All the values in the table below come from calculations, not measurements: PBEsol in the unnamed plane-wave code was used to work out the formation energy and mean nearest-neighbour distance of 13 crystals that contain silicon.

| crystal | structure | formation energy (eV/atom) | mean nearest-neighbour distance (Å) |
|---|---|---|---|
| SiPb9 | R3m | 0.3675 | 2.895 |
| Si3Sn2Pb3 | P3m1 | 0.2177 | 2.732 |
| Si5GeSn2 | Cmm2 | 0.1033 | 2.440 |
| Si5Ge3Sn2 | Imm2 | 0.0881 | 2.441 |
| TaVSi | P3m1 | 0.0369 | 2.501 |
| HfSi2Ge3 | Cm | 0.0322 | 2.442 |
| Cu4SiGeTe6 | Cm | −0.0479 | 2.531 |
| Ni4Pd4Si5Ge3 | Pm | −0.5244 | 2.344 |
| Pd2Pt2SiGe | Cm | −0.5779 | 2.445 |
| Ti2SiGe | P2_1/m | −0.7610 | 2.500 |
| Ti4Ni3PtSi4 | Pm | −0.9562 | 2.394 |
| ZrSiO4 | P-3m1 | −2.8640 | 1.746 |
| ZrHfSi2O8 | C2/m | −2.9578 | 1.780 |

The formation energy ranges from −2.9578 eV/atom for ZrHfSi2O8 up to 0.3675 eV/atom for SiPb9. As a rule, crystals with a larger mean nearest-neighbour distance also have a higher formation energy, though there are exceptions. Compare Cu4SiGeTe6 with Si5GeSn2. Although Cu4SiGeTe6 has the larger mean nearest-neighbour distance of the two (2.531 Å and 2.440 Å), its formation energy of −0.0479 eV/atom is lower than the 0.1033 eV/atom of Si5GeSn2. Averaged over the 3 crystals that contain tin, the formation energy is 0.1364 eV/atom, compared with −0.8253 eV/atom for the remaining crystals.